For each of 10 crystals of the WC type, the c-axis product of resistivity and mean free path, c-axis Drude plasma energy and density of states near the Fermi level were calculated using PBE as implemented in FLEUR MaX-R8.1, and the results are collected in the following table. Structural relaxation had been carried out with PBEsol before the present calculations.

\begin{tabular}{lrrr}
\hline
crystal & c-axis product of resistivity and mean free path (×10⁻¹⁶ Ω m²) & c-axis Drude plasma energy (eV) & DOS within 0.2 eV of the Fermi level (states/eV per atom) \\
\hline
TiAl & 12.052 & 3.618 & 1.2 \\
RuMo & 7.243 & 6.629 & 0.9 \\
ZnPt & 7.134 & 8.885 & 0.5 \\
CdPd & 11.148 & 7.219 & 0.4 \\
MoP & 9.021 & 6.087 & 0.4 \\
LiPd & 31.303 & 3.522 & 0.3 \\
InAg & 11.558 & 7.411 & 0.3 \\
AlCu & 12.484 & 6.280 & 0.2 \\
WC & 28.587 & 3.189 & 0.1 \\
TaAs & 46.773 & 2.293 & 0.1 \\
\hline
\end{tabular}

There is a general tendency for the c-axis Drude plasma energy to decrease as the c-axis product of resistivity and mean free path increases. InAg and RuMo depart from this trend: InAg has the larger c-axis product of resistivity and mean free path (11.558 ×10⁻¹⁶ Ω m² against 7.243 ×10⁻¹⁶ Ω m²), yet its c-axis Drude plasma energy is higher (7.411 eV against 6.629 eV). TaAs shows the largest c-axis product of resistivity and mean free path of all entries, 46.773 ×10⁻¹⁶ Ω m². At the other end of the range lies ZnPt, with 7.134 ×10⁻¹⁶ Ω m².